# Transverse speed of sound, c-axis thermal expansion coefficient at 300 K, elastic constant C33 and mean nearest-neighbour distance of crystals of space group P-3m1, computed values

The transverse speed of sound, c-axis thermal expansion coefficient at 300 K, elastic constant C33 and mean nearest-neighbour distance of the 10 crystals of space group P-3m1 in the following table are calculated values, obtained with PET-OMAD-S as implemented in UPET.

```
crystal    transverse speed of sound (km/s)  c-axis thermal expansion coefficient at 300 K (×10⁻⁶/K)  C33 (GPa)  mean nearest-neighbour distance (Å)
CaMg2N2                               5.115                                                     20.4     170.15                                2.211
Hf2TiC2N                              4.033                                                      5.0     457.13                                2.227
CaAl2Si2                              3.819                                                      7.5      74.72                                2.600
In3Pd2                                1.977                                                     11.6     195.21                                2.732
Cd2SnS3                               2.220                                                     45.0      95.35                                2.738
BaMg2P2                               3.328                                                     15.8     100.76                                2.749
Mg3Sb2                                2.169                                                     28.7      75.14                                2.872
SnPb2SeS2                             1.859                                                     43.1      70.02                                2.933
CdPb2Se3                              1.604                                                     54.4      73.61                                2.935
BaMg2Bi2                              1.819                                                     29.0      54.23                                3.070
```

There is a general tendency for the mean nearest-neighbour distance to be smaller in crystals whose elastic constant C33 is higher. The tendency does not hold for every pair. BaMg2P2 has the higher elastic constant C33 (100.76 GPa against 74.72 GPa for CaAl2Si2), yet its mean nearest-neighbour distance of 2.749 Å is larger than that of CaAl2Si2, at 2.600 Å. Among the entries, Hf2TiC2N has the highest elastic constant C33 at 457.13 GPa, while BaMg2Bi2 has the lowest, at 54.23 GPa.